### Crystals that contain scandium and their Poisson's ratio and volume per atom

This table covers 14 crystals that contain scandium. Their Poisson's ratio and volume per atom were calculated with PET-OMat-S using UPET.

```
crystal             Poisson's ratio  volume per atom (Å³)
NaScBi2As2 (Pmm2)             0.313                 26.15
ScCuSe2 (I-42d)               0.422                 24.65
Sc4MnZnSe8 (F-43m)            0.332                 24.54
Mg3Sc (Cu3Au type)            0.325                 22.97
ScAgSe2 (P4/mmm)              0.370                 21.53
Sc4AlRu3 (Im-3m)              0.295                 17.13
ScRh (CsCl type)              0.289                 16.88
ScGa3In2N6 (Cm)               0.297                 13.63
Y2Sc2InN5 (R-3m)              0.235                 13.08
Y3Sc2GaN6 (P3m1)              0.293                 12.81
YSc2InN4 (Cm)                 0.245                 12.72
LuSc4N5 (I4/m)                0.189                 11.92
Sc4CN3 (Pm-3m)                0.240                 11.84
ScAl2InN4 (P4/mmm)            0.226                 10.61
```

Crystals with a higher Poisson's ratio tend to have a larger volume per atom as well. Compared with NaScBi2As2, ScAgSe2 has a higher Poisson's ratio, 0.370 against 0.313. Even so, its volume per atom of 21.53 Å³ is smaller than that of NaScBi2As2, 26.15 Å³.